Calculated net spin moment per atom and work function for films that contain cobalt

The table contains 16 films that contain cobalt together with their net spin moment per atom and work function, which were calculated with BLYP in SIESTA. For the geometry, structures that had previously been relaxed with PBEsol were used.

| crystal | crystal structure | film | net moment per atom (μB) | work function (eV) |
|---|---|---|---|---|
| Ti2Co(101) | I4/mmm | 11.3 Å | 0.009 | 2.2 |
| CoCu3(110) | Pmmm | 8.1 Å | 0.388 | 4.5 |
| FeCo2NiB2(110) | Fmm2 | 5.4 Å | 0.773 | 4.1 |
| CoNiPt2(110) | Pmmm | 8.6 Å | 0.826 | 4.7 |
| CoAg(10-10) | R-3m | 4.6 Å | 0.886 | 4.1 |
| FeCoSi(110) | – | 8 Å, Fe at the surface | 1.011 | 4.1 |
| CoPd(001) | C2/m | 8.7 Å | 1.107 | 4.4 |
| MnCoSi(100) | Pnma | 5.6 Å | 1.298 | 3.3 |
| FeCoPt2(110) | Pmmm | 4.3 Å | 1.482 | 4.7 |
| AlFe2Co(110) | P4/mmm | 5.8 Å | 1.542 | 4.0 |
| Co3Rh(311) | Cu3Au type | 5.4 Å | 1.570 | 3.9 |
| MnCoNiPd(110) | Pmm2 | 4.2 Å | 1.646 | 4.2 |
| FeCoNi(100) | I4mm | 6.1 Å | 1.697 | 3.8 |
| Fe2CoNi(110) | P4/mmm | 8.1 Å | 1.983 | 4.2 |
| Mn2CoNi(110) | P4/mmm | 8.1 Å | 2.050 | 4.1 |
| Fe5Co(010) | Cmmm | 17.9 Å | 2.342 | 4.3 |

At the top end, the net spin moment per atom of Fe5Co(010) was 2.342 μB. At the bottom end was Ti2Co(101), with a net spin moment per atom of 0.009 μB. No clear relation between work function and net spin moment per atom could be seen in this table.